**Crystals of space group Cm: calculated density and mean nearest-neighbour distance**

The density and mean nearest-neighbour distance of 21 crystals of space group Cm were calculated with PBE+D3(BJ), using VASP, and are collected in the table. The mean atomic mass is not a result of the calculations but follows directly from the chemical formula.

| crystal | density (g/cm³) | mean nearest-neighbour distance (Å) | mean atomic mass (u) |
|---|---|---|---|
| HfPtSe3S | 8.19 | 2.509 | 107 |
| Ta3MoSe3S5 | 7.38 | 2.475 | 86 |
| Re4Se3S5 | 8.71 | 2.419 | 95 |
| Si2SeS3 | 2.60 | 2.166 | 39 |
| GeSnSb4Te8 | 6.50 | 2.983 | 121 |
| Hf4Te3SeS4 | 7.06 | 2.620 | 109 |
| WMoTe4 | 8.98 | 2.718 | 132 |
| In3Sb3Te2SeS6 | 5.44 | 2.688 | 82 |
| Sb4TeSe4O | 5.96 | 2.639 | 95 |
| Hf2TaSeS5 | 6.88 | 2.503 | 86 |
| Cd3Br5Cl | 5.01 | 2.741 | 86 |
| Zr2Se3S | 5.26 | 2.618 | 75 |
| Mo3Te2Se3S | 7.11 | 2.524 | 90 |
| ZnCoAsCl | 4.60 | 2.348 | 59 |
| GaB3PN3 | 3.18 | 1.552 | 22 |
| ReW3Se2S6 | 8.47 | 2.424 | 91 |
| Re4Se5S3 | 9.08 | 2.438 | 103 |
| TiSnSe2S2 | 4.83 | 2.506 | 65 |
| P4Se5S | 4.44 | 2.353 | 55 |
| BiAs3Te5Se | 6.81 | 2.783 | 115 |
| Sb6Te6Se2S | 6.38 | 2.912 | 112 |

Crystals with a higher mean atomic mass tend to have a higher density. GeSnSb4Te8 and ReW3Se2S6 depart from this tendency. GeSnSb4Te8 has the higher mean atomic mass (121 u against 91 u), yet its density (6.50 g/cm³) is lower than that of ReW3Se2S6 (8.47 g/cm³). That GeSnSb4Te8 is less dense than ReW3Se2S6 despite its heavier atoms is explained by the room its atoms occupy: the volume per atom is 31.001 Å³, compared with 17.781 Å³.